**Crystals of space group Pmc2_1 that contain silicon and their lattice parameter c, lattice parameter b and formation energy**

Calculations with r2SCAN+rVV10, carried out in the unnamed code, yielded the lattice parameter c, lattice parameter b and formation energy of the 6 crystals of space group Pmc2_1 that contain silicon shown in the table.

| crystal | c (Å) | b (Å) | formation energy (eV/atom) |
|---|---|---|---|
| Th2SiGe | 7.9029 | 5.925 | -0.769 |
| PdPtSi2 | 5.5710 | 6.003 | -0.606 |
| PtIrSi2 | 5.4479 | 6.032 | -0.769 |
| NiPtSi2 | 5.3742 | 5.796 | -0.587 |
| CoPtSi2 | 5.2603 | 5.897 | -0.599 |
| Ni2SiGe | 5.1738 | 5.671 | -0.367 |

Crystals with a higher formation energy tend to have a smaller lattice parameter b. An exception is formed by PdPtSi2 and Th2SiGe: PdPtSi2 has the higher formation energy (-0.606 eV/atom against -0.769 eV/atom), yet its lattice parameter b is larger (6.003 Å against 5.925 Å).